Calculated values of band gaps, crystals that contain gallium

Values of band gaps were calculated for 11 crystals that contain gallium using PBEsol in GPAW and are tabulated here. Before the present calculations, each structure was relaxed with r2SCAN. The mean atomic mass is computed from the formula and is not an output of the calculations.

| crystal | structure | mean atomic mass (u) | band gap (eV) |
|---|---|---|---|
| AlGaO3 | R3c | 28.9 | 3.9 |
| NbGaF6 | R-3 | 34.6 | 3.2 |
| Al3Ga2P5 | Cm | 37.5 | 1.5 |
| AlGa2In3N6 | Cm | 49.6 | 1.0 |
| AgGaS2 | I-42d | 60.4 | 1.0 |
| GaInP2 | Pmn2_1 | 61.6 | 0.9 |
| Zn3Ga3SbAs2S3 | Cm | 64.4 | 0.6 |
| Ga6Sb2P3N | P3m1 | 64.1 | 0.0 |
| Ga2SnTe | I-42d | 96.4 | 0.0 |
| GaIn5Sb6 | C2/m | 114.5 | 0.0 |
| Al2Ga4Sb3As3 | P3m1 | 76.9 | 0.0 |

In general, a higher mean atomic mass goes with a smaller band gap in this table. Zn3Ga3SbAs2S3 is an exception to this: its mean atomic mass is higher than that of Ga6Sb2P3N (64.4 u against 64.1 u), yet its band gap is larger (0.6 eV against 0.0 eV). A mean band gap of 0.1 eV is found for the 4 crystals that contain antimony. The other crystals average 1.6 eV.